Calculations with LDA in VASP 6.6.1 were performed for 10 films with (11-20) faces, and the resulting ionisation energy and band gap are collected in the table below. The crystal structures had been relaxed with PBEsol before these calculations.

```
crystal           crystal structure                     film  ionisation energy (eV)  band gap (eV)
AlBN2(11-20)                   P3m1                    8.6 Å                    5.42          2.699
Al5Sb3As2(11-20)                  –  11 Å, As at the surface                    5.42          1.216
Li4NCl(11-20)                  R-3m                    7.2 Å                    3.73          1.447
NaLi5P2(11-20)                 P3m1                    6.5 Å                    3.61          0.923
Si(11-20)                  P6_3/mmc          7.6 Å, H-capped                    5.04          1.571
AlInO3(11-20)                   R3c                   10.3 Å                    6.97          1.824
SnGeSiC(11-20)                 P3m1                    3.7 Å                    5.00          0.697
CuH(11-20)                 wurtzite                    8.5 Å                    4.81          0.724
LiAgCl2(11-20)                  R3m                    4.0 Å                    6.62          3.255
AlIn2AsP2(11-20)               P3m1                    4.1 Å                    5.68          1.748
```

A larger band gap tends to go with a higher ionisation energy in this table. This does not hold for Li4NCl(11-20) and SnGeSiC(11-20). The band gap of Li4NCl(11-20) is larger (1.447 eV against 0.697 eV), but its ionisation energy is lower (3.73 eV against 5.00 eV). The band gap ranges from 0.697 eV for SnGeSiC(11-20) to 3.255 eV for LiAgCl2(11-20).